### The effective electron mass and minimum direct gap of crystals of space group R-3m from calculation

We calculated the effective electron mass and minimum direct gap of 8 crystals of space group R-3m with PBE+D3(BJ) in CP2K. The table collects the results. The calculations use structures previously relaxed with PBE. Unlike the other columns, the mean atomic mass follows directly from the formula.

```
crystal  mean atomic mass (u)  electron mass (mₑ)  minimum direct gap (eV)
Li7AgO4                 18.37                0.83                      2.6
Na7AgO4                 27.73                0.45                      1.0
CsK3Cl4                 49.00                0.44                      4.9
Cu7AgO4                 51.39                1.10                      0.3
Sr2NF                   52.06                0.33                      1.6
RbBiO2                  81.61                0.34                      1.6
RbBiS2                  89.64                0.24                      1.7
RbBiSe2                113.10                0.18                      1.4
```

In general, the effective electron mass is smaller for crystals whose mean atomic mass is higher. Compared with Na7AgO4, Cu7AgO4 has the higher mean atomic mass (51.39 u against 27.73 u), yet its effective electron mass is larger, at 1.10 mₑ against 0.45 mₑ. Crystals that contain silver (3 in the table) average 0.79 mₑ in effective electron mass, the others 0.31 mₑ. Going down the group in RbBiO2 0.34 mₑ, RbBiS2 0.24 mₑ, RbBiSe2 0.18 mₑ, with only one element replaced, the effective electron mass decreases throughout.